This table lists the mean nearest-neighbour distance and density of 19 crystals that contain carbon. The values were calculated with RPBE in VASP. The mean atomic mass follows from the formula alone. No calculation was needed for it.

| crystal | structure | mean nearest-neighbour distance (Å) | mean atomic mass (u) | density (g/cm³) |
|---|---|---|---|---|
| TaC | rock salt | 2.25 | 96.48 | 14.092 |
| VWCN | R3m | 2.08 | 65.20 | 10.722 |
| VWPC | R3m | 2.20 | 69.44 | 9.309 |
| Nb5W3C8 | I4/mmm | 2.22 | 69.51 | 10.333 |
| In2CN | R-3m | 2.40 | 63.91 | 7.613 |
| SnC | zinc blende | 2.22 | 65.36 | 6.457 |
| HfSiC2 | P3m1 | 2.00 | 57.65 | 7.104 |
| MoSiC2 | R3m | 1.95 | 37.01 | 5.170 |
| SiC | zinc blende | 1.90 | 20.05 | 3.131 |
| SrFeCO2 | P4/mmm | 2.11 | 37.49 | 5.013 |
| ScZnTlC2 | P-4m2 | 2.33 | 67.75 | 6.128 |
| SiCO4 | P-3m1 | 1.47 | 17.35 | 2.027 |
| Ta3MoC2 | P3m1 | 2.18 | 110.47 | 13.288 |
| LuYIr6C4 | P6/mmm | 2.37 | 122.10 | 15.234 |
| Mn3AlC | Pm-3m | 2.07 | 40.76 | 6.021 |
| NbC | rock salt | 2.25 | 52.46 | 7.641 |
| B13C2 | R-3m | 1.65 | 10.97 | 2.400 |
| Si3Sn2C3 | P3m1 | 1.99 | 44.71 | 4.515 |
| Ti2GeC | P6_3/mmc | 2.30 | 45.09 | 5.445 |

In most cases, a higher density goes with a higher mean atomic mass. One exception can be seen when NbC is compared with ScZnTlC2. NbC has the higher density, 7.641 g/cm³ against 6.128 g/cm³. But its mean atomic mass is lower, 52.46 u against 67.75 u.

Heavier atoms would make ScZnTlC2 denser. Its atoms, however, take up more room than those of NbC. The volumes per atom are 18.360 Å³ and 11.400 Å³. Because density is mean atomic mass divided by volume per atom, ScZnTlC2 ends up less dense. The 5 crystals that contain silicon have a mean density of 4.389 g/cm³. The other crystals have a mean density of 8.550 g/cm³. With RPBE, volumes tend to be slightly too large. The densities then tend to be slightly too small.